Below are minimum optical phonon frequency, maximum zone-centre phonon frequency without LO shift, volume per atom and lattice parameter b for 13 crystals of space group Immm that contain carbon. They come from calculations with PBEsol, carried out in the unnamed plane-wave code.

| crystal | min. optical phonon at Γ (cm⁻¹) | max. phonon at Γ, no LO shift (cm⁻¹) | volume per atom (Å³) | b (Å) |
|---|---|---|---|---|
| Zr3CN2 | 187.24 | 582 | 12.1 | 4.58 |
| Hf3CN2 | 136.72 | 617 | 11.7 | 4.53 |
| Ta2NbC3 | 126.08 | 644 | 11.0 | 4.44 |
| Hf2Ta3C5 | 102.62 | 656 | 11.4 | 4.50 |
| Ti3CN2 | 252.40 | 662 | 9.5 | 4.23 |
| Ta6NbC7 | 99.81 | 665 | 10.9 | 4.45 |
| HfTi2C3 | 215.59 | 680 | 10.7 | 4.42 |
| Ti2VC3 | 240.35 | 697 | 9.5 | 4.23 |
| V3CN2 | 113.55 | 702 | 8.6 | 4.07 |
| Ta2VC3 | 144.53 | 708 | 10.3 | 4.36 |
| Ga3RuC4 | 83.16 | 1320 | 11.3 | 4.10 |
| Mg3RuC4 | −101.81 | 1423 | 11.0 | 4.45 |
| Li3RuC4 | 167.69 | 1701 | 10.2 | 4.40 |

The largest lattice parameter b in the table belongs to Zr3CN2 (4.58 Å), the smallest to V3CN2 (4.07 Å). In most pairs of crystals, the one with the larger lattice parameter b also has the larger volume per atom. For HfTi2C3 and Ga3RuC4 the order is different: HfTi2C3 has the larger lattice parameter b (4.42 Å versus 4.10 Å), while its volume per atom (10.7 Å³) is smaller than that of Ga3RuC4 (11.3 Å³). Among the 3 crystals that contain vanadium, the mean lattice parameter b is 4.22 Å, compared with 4.41 Å for the remaining ones. For Ti3CN2 4.23 Å, Zr3CN2 4.58 Å, Hf3CN2 4.53 Å, only one element changes, moving down a group, but the lattice parameter b does not follow a single direction.

In the phonon table, a negative frequency stands for an imaginary one. An imaginary frequency means that the structure is not stable in this form.